# Point defects in crystals that contain aluminium: calculated change in volume per atom and distance to the site's neighbours

For 12 point defects in crystals that contain aluminium I computed the change in volume per atom and distance to the site's neighbours with PET-OMAD-S. The calculations were carried out in UPET, and the table summarizes the results.

\begin{tabular}{lrrrr}
\hline
crystal & crystal structure & defect & change in volume (\%) & mean distance to neighbours (Å) \\
\hline
Al2Ga3N5 & Cm & 10\% O & 0.6 & 2.00 \\
AlCoO3 & R-3 & In-doped, cell of 40 atoms & 2.9 & 2.11 \\
Ti5Al2C3 & R-3m & 11.1\% B & 0.9 & 2.17 \\
LiAlO2 & Pna2\_1 & Cd-doped, cell of 32 atoms & 4.4 & 2.21 \\
AlCo & CsCl type & 6.25\% Ru & 1.2 & 2.48 \\
GaAlSb2 & P3m1 & 11.1\% Zn & -0.3 & 2.60 \\
Al2GaSb3 & Imm2 & Se-doped, cell of 30 atoms & -1.1 & 2.61 \\
Al6As & R-3m & 8.33\% Ge & -1.7 & 2.61 \\
AlGa3Sb2P2 & Cm & Te-doped, cell of 32 atoms & 0.3 & 2.69 \\
AlGaIn2Sb4 & P3m1 & Mg-doped, −2.4\% biaxial strain in the (0001) plane, cell of 32 atoms & 0.1 & 2.73 \\
Al4CuPt3 & R3 & 25\% Sn & 8.2 & 2.76 \\
Al2CuAg & R3m & 11.1\% Au & 1.0 & 2.80 \\
\hline
\end{tabular}

At 2.80 Å, the distance to the site's neighbours of Al2CuAg with 11.1% Au is the largest in the table. The smallest distance to the site's neighbours, 2.00 Å, belongs to Al2Ga3N5 with 10% O. Across this set, the distance to the site's neighbours does not follow the change in volume per atom in any clear way. Averaged over the 4 crystals that contain antimony, the distance to the site's neighbours is 2.66 Å. For the other crystals the mean is 2.39 Å.